**Computed density and volume per atom for a set of crystals that contain germanium**

For 10 crystals that contain germanium, the density and volume per atom were calculated with PBEsol using VASP. The results are given in the table below. The mean atomic mass in the table was obtained from the chemical formula and was not a result of the calculations.

```json
[
  {"crystal": "ZrPtGe (P4/nmm)", "density (g/cm³)": 9.7, "mean atomic mass (u)": 119.64, "volume per atom (Å³)": 20.545},
  {"crystal": "Ge2SnTe3 (P4/mmm)", "density (g/cm³)": 6.5, "mean atomic mass (u)": 107.80, "volume per atom (Å³)": 27.680},
  {"crystal": "GeSb2Te2Se2 (Imm2)", "density (g/cm³)": 6.0, "mean atomic mass (u)": 104.18, "volume per atom (Å³)": 28.711},
  {"crystal": "Ge2SnTeSe2 (P-3m1)", "density (g/cm³)": 6.2, "mean atomic mass (u)": 91.59, "volume per atom (Å³)": 24.467},
  {"crystal": "CdGeP2 (P-4m2)", "density (g/cm³)": 4.6, "mean atomic mass (u)": 61.75, "volume per atom (Å³)": 22.235},
  {"crystal": "Hf3SiGe2N8 (Pm)", "density (g/cm³)": 7.0, "mean atomic mass (u)": 58.63, "volume per atom (Å³)": 13.952},
  {"crystal": "ZrNi6Si3Ge3 (P-6m2)", "density (g/cm³)": 7.6, "mean atomic mass (u)": 57.35, "volume per atom (Å³)": 12.608},
  {"crystal": "Si3Ge2Sn3C4 (Cm)", "density (g/cm³)": 5.5, "mean atomic mass (u)": 52.81, "volume per atom (Å³)": 16.070},
  {"crystal": "Si7Ge2Sn (R3m)", "density (g/cm³)": 3.5, "mean atomic mass (u)": 46.06, "volume per atom (Å³)": 21.807},
  {"crystal": "ZrGe3O8 (P2/c)", "density (g/cm³)": 5.3, "mean atomic mass (u)": 36.43, "volume per atom (Å³)": 11.459}
]
```

The volume per atom tended to be larger where the mean atomic mass was higher, with some exceptions. For ZrPtGe and Ge2SnTeSe2, the relation was reversed: ZrPtGe had the higher mean atomic mass (119.64 u, compared with 91.59 u), yet its volume per atom (20.545 Å³) was smaller than that of Ge2SnTeSe2 (24.467 Å³). Averaged over the 3 crystals that contain tellurium, the volume per atom was 26.953 Å³, whereas the average over the rest was 16.954 Å³. Among these crystals, the volume per atom reached its maximum of 28.711 Å³ for GeSb2Te2Se2 and its minimum of 11.459 Å³ for ZrGe3O8.